The table lists shear modulus, density and volume per atom for 16 crystals of space group Amm2. All values were calculated with PET-OMat-S in UPET 0.3.1.

| crystal | shear modulus (GPa) | density (g/cm³) | volume per atom (Å³) |
|---|---|---|---|
| FePtB2 | 72.8 | 11.97 | 9.45 |
| Fe3CoAuPd | 66.0 | 10.98 | 13.36 |
| Co5AuSn2 | 42.7 | 10.81 | 14.00 |
| Th2FeReB8 | 166.7 | 10.13 | 10.83 |
| TiNbAl3PtRu4 | 95.9 | 9.36 | 14.57 |
| Ti2TaNi3Ge3 | 68.2 | 8.76 | 14.12 |
| ZrHf2Ti3C2N4 | 160.6 | 8.38 | 11.09 |
| Co3Ni5B4 | 104.8 | 8.19 | 8.68 |
| Al2NiCu2Ag3 | 27.8 | 8.00 | 14.62 |
| Co5NiP3 | 73.9 | 7.67 | 10.74 |
| Co2Ni4P3 | 63.4 | 7.56 | 10.88 |
| VWSi4 | 96.7 | 7.15 | 13.44 |
| Al3Fe2Ni3 | 64.0 | 6.47 | 11.83 |
| MgCdHg2Te3S | 13.5 | 5.94 | 33.31 |
| InAgSe2 | 11.3 | 5.39 | 29.29 |
| Mg6SnAs | 11.3 | 3.13 | 22.51 |

Averaged over the 3 crystals that contain boron, the shear modulus is 114.8 GPa. Over the remaining crystals it is 61.2 GPa. A tendency is seen: as the shear modulus rises, the volume per atom mostly falls. Against this trend, the volume per atom of TiNbAl3PtRu4 (14.57 Å³) is larger than that of Co2Ni4P3 (10.88 Å³), even though the shear modulus of TiNbAl3PtRu4 (95.9 GPa) is higher than that of Co2Ni4P3 (63.4 GPa).

These calculations do not establish that every crystal listed can be made. Some of them exist only on paper.